# A table of lattice parameter b, formation energy, density and lattice parameter a for crystals of space group Fmm2

Here we look at 6 crystals of space group Fmm2. For each one, the table gives the lattice parameter b, formation energy, density and lattice parameter a, calculated with r2SCAN+D3(BJ) using the unnamed code.

```
crystal       b (Å)  formation energy (eV/atom)  density (g/cm³)  a (Å)
Sn2Te3S        8.26                      -0.202             5.28  8.255
Cu2WP2Cl2      7.95                      -0.165             4.84  7.473
Zn2AlAgSe2S2   8.01                      -0.865             4.69  7.943
Sn4TeS7        7.70                      -0.438             4.18  7.560
Zr2TiSnN4Cl4   8.09                      -1.566             4.01  6.965
Ti4BrN4Cl3     7.83                      -1.818             3.53  6.550
```

As a rule, crystals with a higher density also have a higher formation energy, though the rule does not hold in every case. Sn2Te3S does not follow this pattern. Its density of 5.28 g/cm³ is higher than the 4.84 g/cm³ of Cu2WP2Cl2, yet its formation energy, -0.202 eV/atom, is lower than that of Cu2WP2Cl2 (-0.165 eV/atom). On average, the formation energy is -0.502 eV/atom for the 3 crystals that contain sulfur and -1.183 eV/atom for all the others.